Crystals of space group P3m1: volume per atom and elastic constant C11

The table lists the volume per atom and elastic constant C11 of 12 crystals of space group P3m1, calculated with SevenNet-l3i5 in SevenNet 0.13.0.

```json
[
  {"crystal": "MgCd5Se3S3", "volume per atom (Å³)": 27.54, "C11 (GPa)": 71},
  {"crystal": "BeCd5Se3S3", "volume per atom (Å³)": 26.09, "C11 (GPa)": 7},
  {"crystal": "Al3SbAs2", "volume per atom (Å³)": 25.71, "C11 (GPa)": 94},
  {"crystal": "Si3GeSn2", "volume per atom (Å³)": 25.41, "C11 (GPa)": 104},
  {"crystal": "BaTiS3", "volume per atom (Å³)": 23.90, "C11 (GPa)": 42},
  {"crystal": "LiBSe2", "volume per atom (Å³)": 18.20, "C11 (GPa)": 72},
  {"crystal": "Ti2NbAs2C", "volume per atom (Å³)": 15.05, "C11 (GPa)": 206},
  {"crystal": "Ni2Pt2SiGe", "volume per atom (Å³)": 14.29, "C11 (GPa)": 254},
  {"crystal": "Ni3PtSiSn", "volume per atom (Å³)": 13.71, "C11 (GPa)": 177},
  {"crystal": "SiSnC2", "volume per atom (Å³)": 13.22, "C11 (GPa)": 308},
  {"crystal": "Zr4TaV3C4N4", "volume per atom (Å³)": 11.39, "C11 (GPa)": 349},
  {"crystal": "ZrHfAlN3", "volume per atom (Å³)": 10.91, "C11 (GPa)": 406}
]
```

A higher elastic constant C11 usually goes together with a smaller volume per atom in this table. Al3SbAs2 has a higher elastic constant C11 than BaTiS3 (94 GPa against 42 GPa), but its volume per atom is larger (25.71 Å³ against 23.90 Å³).